The density of states near the Fermi level and substitution energy given here for 9 tungsten-doped crystals came from PBEsol calculations run in GPAW.

<table>
<tr><th>crystal</th><th>crystal structure</th><th>defect</th><th>DOS within 0.4 eV of the Fermi level (states/eV per atom)</th><th>substitution energy (eV)</th></tr>
<tr><td>TaCo6Mo</td><td>P4/mmm</td><td>W-doped, cell of 32 atoms</td><td>0.90</td><td>0.7</td></tr>
<tr><td>Ti2MnCo</td><td>Heusler</td><td>W-doped, cell of 32 atoms</td><td>0.62</td><td>1.0</td></tr>
<tr><td>ScCd3</td><td>P6_3/mmc</td><td>W-doped, cell of 24 atoms</td><td>0.54</td><td>3.5</td></tr>
<tr><td>HfTi3Si4</td><td>Pm</td><td>W-doped, cell of 32 atoms</td><td>0.41</td><td>1.6</td></tr>
<tr><td>TaNbCN</td><td>Amm2</td><td>W-doped, cell of 24 atoms</td><td>0.37</td><td>1.9</td></tr>
<tr><td>TaNbSi4</td><td>P2</td><td>W-doped, cell of 36 atoms</td><td>0.31</td><td>0.9</td></tr>
<tr><td>Ti2ReB2</td><td>P4/mbm</td><td>W-doped, cell of 30 atoms</td><td>0.31</td><td>0.9</td></tr>
<tr><td>HfTaMoSi6</td><td>P2</td><td>W-doped, cell of 36 atoms</td><td>0.29</td><td>0.7</td></tr>
<tr><td>TaNb2N3</td><td>P-6m2</td><td>W-doped, cell of 24 atoms</td><td>0.10</td><td>1.5</td></tr>
</table>

In this set, the substitution energy did not follow the density of states near the Fermi level in any clear way.